For 6 crystals with the Heusler structure I calculated the net spin moments per atom with PBEsol, using FLEUR. The results are in the table. The structures were not relaxed in these runs, as that had already been done with LDA. I took the mean atomic mass directly from the formula, as it did not come out of the calculations.

\begin{tabular}{lrr}
\hline
crystal & mean atomic mass (u) & net moment per atom (μB) \\
\hline
AlFe2Re & 81.2 & 0.416 \\
TiCo2Sn & 71.1 & 0.466 \\
MnGa2Co & 63.3 & 0.372 \\
MnCrGa2 & 61.6 & 1.047 \\
TiMnCo2 & 55.2 & 1.208 \\
MnAlFe2 & 48.4 & 0.000 \\
\hline
\end{tabular}

There was no clear trend between the net spin moment per atom and the mean atomic mass in this set.